**Maximum zone-centre phonon frequency without LO shift, volume per atom, formation energy and shear modulus of crystals of space group R3m: calculated values**

The table lists the maximum zone-centre phonon frequency without LO shift, volume per atom, formation energy and shear modulus of 10 crystals of space group R3m, as calculated with PET-MAD-S 1.6 in UPET.

| crystal | max. phonon at Γ, no LO shift (cm⁻¹) | volume per atom (Å³) | formation energy (eV/atom) | shear modulus (GPa) |
|---|---|---|---|---|
| HfTaSiC | 613.08 | 14.562 | -0.68 | 77.52 |
| Si6GeSn | 477.66 | 22.085 | 0.07 | 45.19 |
| Ga4BSb3As2 | 588.05 | 24.195 | -0.14 | 39.68 |
| AlIn6P7 | 438.31 | 24.934 | -0.41 | 31.83 |
| In5AsP4 | 334.01 | 26.246 | -0.37 | 28.51 |
| Al2InBSb4 | 534.20 | 27.869 | 0.06 | 27.16 |
| GaAuAsP | 341.21 | 21.974 | -0.09 | 26.13 |
| In5Sb3AsP | 301.13 | 31.670 | -0.25 | 21.84 |
| Cd3Pt2Sn | 155.03 | 21.758 | -0.37 | 16.62 |
| CuPb4Se4S4 | 289.54 | 26.569 | -0.21 | 14.95 |

A tendency is seen for the maximum zone-centre phonon frequency without LO shift to rise with the shear modulus: a higher shear modulus mostly goes with a higher maximum zone-centre phonon frequency without LO shift. An exception is found in AlIn6P7 and Al2InBSb4: the shear modulus of AlIn6P7 is higher (31.83 GPa against 27.16 GPa), yet its maximum zone-centre phonon frequency without LO shift is lower (438.31 cm⁻¹ against 534.20 cm⁻¹).